**Crystals of space group Pmm2 that contain sulfur: lattice parameter c, volume per atom and formation energy**

The table covers 8 crystals of space group Pmm2 that contain sulfur. For each one it lists the lattice parameter c, volume per atom and formation energy, as calculated in Quantum ESPRESSO with rev-vdW-DF2.

```
crystal,c (Å),volume per atom (Å³),formation energy (eV/atom)
ReW2MoS8,5.50,17.915,-0.85
V2ReWS8,5.45,17.277,-0.97
ReMo3S8,5.49,17.805,-0.89
Nb2ReWS8,5.59,18.389,-1.06
WMo3S8,5.49,17.924,-1.02
NbReWMoS8,5.56,17.886,-0.93
Ti2ReWS8,5.63,18.251,-1.07
NbW2MoS8,5.57,18.214,-1.04
```

A larger volume per atom usually goes with a larger lattice parameter c in this table. This is a tendency, and it has exceptions. The tendency does not hold everywhere. Take WMo3S8 and NbReWMoS8: WMo3S8 has the larger volume per atom, 17.924 Å³ against 17.886 Å³, but its lattice parameter c of 5.49 Å is smaller than the 5.56 Å of NbReWMoS8.